Table of minimum direct gaps for crystals with the rock-salt structure

Calculated minimum direct gaps for 7 crystals with the rock-salt structure. Method: WC. Code: Elk. Geometry came from an earlier relaxation with PBE, not with the method used here. Mean atomic mass was taken from the chemical formula. No calculation involved.

| crystal | minimum direct gap (eV) | mean atomic mass (u) |
|---|---|---|
| AgBr | 2.25 | 94 |
| LiCl | 6.09 | 21 |
| AlN | 5.32 | 20 |
| PbTe | 0.75 | 167 |
| AgI | 2.11 | 117 |
| PbS | 0.38 | 120 |
| AgCl | 2.74 | 72 |

Largest value of minimum direct gap is for LiCl (6.09 eV). Smallest is for PbS (0.38 eV). As mean atomic mass goes up, minimum direct gap mostly goes down. A few rows do not fit. LiCl and AlN go against this. Mean atomic mass: 21 u for LiCl, 20 u for AlN. Minimum direct gap: 6.09 eV for LiCl, 5.32 eV for AlN. So LiCl has the higher mean atomic mass but the larger minimum direct gap. Minimum direct gap along one group of the periodic table: AgCl 2.74 eV, AgBr 2.25 eV, AgI 2.11 eV. Steady fall.